The lattice parameter a and electronic permittivity of 10 crystals of space group P-43m that contain selenium were determined by PBEsol calculations in Quantum ESPRESSO and are presented below.

| crystal | a (Å) | electronic relative permittivity |
|---|---|---|
| NbCu3Se4 | 5.57 | 8.062 |
| TaCu3Se4 | 5.58 | 7.605 |
| Zn4Se3S | 5.55 | 7.113 |
| Mg3HgSe4 | 5.98 | 6.219 |
| NbAg3Se4 | 6.08 | 6.101 |
| Be4Se3S | 5.06 | 5.955 |
| Na3CaBiSe4 | 6.55 | 5.591 |
| Cs4SeS4 | 6.90 | 4.409 |
| Cs4TiSe4 | 7.07 | 4.123 |
| Rb4TiSe4 | 6.82 | 3.961 |

The highest electronic permittivity in the table, 8.062, belongs to NbCu3Se4, and the lowest, 3.961, to Rb4TiSe4. The electronic permittivity generally runs counter to the lattice parameter a, being lower in crystals whose lattice parameter a is larger. One departure from the trend concerns TaCu3Se4 and Be4Se3S: the lattice parameter a of TaCu3Se4 is larger (5.58 Å versus 5.06 Å), yet its electronic permittivity (7.605) is higher than that of Be4Se3S (5.955).